Here you find 6 point defects in crystals that contain aluminium with their maximum shift of a host atom and maximum gap near the Fermi level, all calculated with PBE using VASP.

\begin{tabular}{lrrrr}
\hline
crystal & crystal structure & defect & max. shift of a host atom (Å) & max. gap near the Fermi level (eV) \\
\hline
Al2GaSb3 & P3m1 & Ga-on-Al antisite (site 2 of 2), cell of 24 atoms & 0.0 & 0.3 \\
Al3Ga2Sb2As3 & Cm & Al-on-Ga antisite (next to 4 As), cell of 30 atoms & 0.0 & 0.4 \\
AlGa3In4N8 & P-4 & Al-on-In antisite (site 1 of 3), cell of 32 atoms & 0.2 & 0.6 \\
Al2Ga2BP5 & R3m & P-on-Ga antisite (site 2 of 2), cell of 30 atoms & 0.2 & 0.7 \\
Al5InAs3P3 & Cm & Al vacancy (site 1 of 5), cell of 23 atoms & 0.9 & 0.8 \\
AlN & zinc blende & Al-on-N antisite, cell of 32 atoms & 0.4 & 1.9 \\
\hline
\end{tabular}

As a rule, where the maximum shift of a host atom is larger, the maximum gap near the Fermi level is larger too. Compare the Al vacancy in Al5InAs3P3 with the Al-on-N antisite in AlN: with maximum shift of a host atom values of 0.9 Å and 0.4 Å, the maximum shift of a host atom of the Al vacancy in Al5InAs3P3 is larger. Its maximum gap near the Fermi level, however, is smaller, at 0.8 eV against 1.9 eV.